Table of minimum direct gap, ionisation energy and electron affinity: films with (11-20) faces

The table below lists the minimum direct gap, ionisation energy and electron affinity of 11 films with (11-20) faces, all calculated with PBE+D3(BJ) in CP2K. All calculations start from structures relaxed with PBEsol.

| crystal | crystal structure | film | minimum direct gap (eV) | ionisation energy (eV) | electron affinity (eV) |
|---|---|---|---|---|---|
| NaLiCl2(11-20) | R-3m | 5.6 Å | 4.282 | 6.18 | 1.90 |
| InGaZnO4(11-20) | R3m | 5.0 Å | 1.217 | 5.83 | 4.68 |
| ZnSiP2(11-20) | P3m1 | 3.7 Å | 1.869 | 5.81 | 4.24 |
| Cd2AsCl(11-20) | R3m | 6.6 Å | 1.446 | 5.25 | 3.81 |
| Hg2TeSe(11-20) | P3m1 | 4.5 Å | 1.821 | 5.20 | 3.38 |
| ZnCdHgTe3(11-20) | P3m1 | 6.7 Å | 1.523 | 5.05 | 3.53 |
| SiC(11-20) | wurtzite | 10.8 Å, H-capped | 2.849 | 5.04 | 2.19 |
| HgZnTe2(11-20) | R3m | 8.9 Å | 1.138 | 5.01 | 3.87 |
| Al2In3Sb4As(11-20) | R3m | 4.4 Å | 1.443 | 4.96 | 3.63 |
| AlBN2(11-20) | P3m1 | 4.3 Å | 1.943 | 4.92 | 3.08 |
| In2SbP(11-20) | R3m | 6.6 Å | 0.565 | 4.82 | 4.53 |

There is a general tendency for the electron affinity to decrease as the minimum direct gap increases, with some departures from it. The trend does not hold for ZnSiP2(11-20) and Al2In3Sb4As(11-20). Although the minimum direct gap of ZnSiP2(11-20) is larger (1.869 eV compared with 1.443 eV), its electron affinity of 4.24 eV is larger than the 3.63 eV of Al2In3Sb4As(11-20). Averaged over the 3 crystals that contain indium, the electron affinity is 4.28 eV. The remaining crystals average 3.25 eV.